**Crystals that contain calcium: calculated densities**

This table gives the densities for 7 crystals that contain calcium. The values come from calculations with PBEsol, done in SIESTA. The mean atomic mass is not a result of the calculations. It follows from the formula.

| crystal | structure | density (g/cm³) | mean atomic mass (u) |
|---|---|---|---|
| Ca2Ge3Pb3 | P-4m2 | 7.748 | 115.0 |
| BaCaHf2O6 | P4/mmm | 7.542 | 63.0 |
| CaRuSO2 | P4/mmm | 4.683 | 41.0 |
| Ba3CaP2O | P4/mmm | 3.865 | 75.7 |
| Ca2ZnN2 | I4/mmm | 3.679 | 34.7 |
| CaZnC2O6 | R-3 | 3.512 | 22.5 |
| CaHF | P-43m | 2.534 | 20.0 |

Of all crystals in the table, Ca2Ge3Pb3 has the highest density, at 7.748 g/cm³. The lowest density belongs to CaHF, at 2.534 g/cm³. In most cases, a higher density goes with a higher mean atomic mass. Compare BaCaHf2O6 with Ba3CaP2O. The density is higher for BaCaHf2O6 (7.542 g/cm³) than for Ba3CaP2O (3.865 g/cm³). Still, the mean atomic mass of BaCaHf2O6 is lower, at 63.0 u against 75.7 u. Ba3CaP2O has the heavier atoms, yet it is the less dense of the two. The reason is the volume per atom, 32.53 Å³ for Ba3CaP2O and 13.88 Å³ for BaCaHf2O6. The extra room more than makes up for the extra mass.